Listed below are 12 tungsten-doped crystals with their change in volume per atom and distance to the site's neighbours, as obtained from PBEsol calculations in the unnamed plane-wave code.

```
crystal     crystal structure                     defect  change in volume (%)  mean distance to neighbours (Å)
ZrOs2                P6_3/mmc  W-doped, cell of 36 atoms                -0.715                             3.03
AgMo                   P2_1/m  W-doped, cell of 32 atoms                 0.038                             2.84
Hf2Ta3NbN6              P-6m2  W-doped, cell of 48 atoms                -0.258                             2.15
LaVO4                I4_1/amd  W-doped, cell of 36 atoms                 1.339                             1.78
MoO3                   P2_1/c  W-doped, cell of 32 atoms                -0.076                             1.93
ZrTiH2                   Pmmm  W-doped, cell of 32 atoms                -0.852                             1.84
NbS                 NiAs type  W-doped, cell of 48 atoms                -0.320                             2.48
CoSi                    P2_13  W-doped, cell of 32 atoms                 3.098                             2.60
Li5TaO5                  C2/m  W-doped, cell of 66 atoms                -0.299                             1.97
VIr3               Cu3Au type  W-doped, cell of 32 atoms                 0.663                             2.70
Ta2Mo2CN                I-4m2  W-doped, cell of 30 atoms                 0.012                             2.14
Sr2TiO4                I4/mmm  W-doped, cell of 63 atoms                 0.691                             1.94
```

The largest distance to the site's neighbours in the table is found for W-doped ZrOs2 (3.03 Å), the smallest for W-doped LaVO4 (1.78 Å). No clear relation between the distance to the site's neighbours and the change in volume per atom is seen in this table. When the table is divided into the 4 crystals that contain oxygen and the rest, mean values of the distance to the site's neighbours of 1.91 Å and 2.47 Å are found.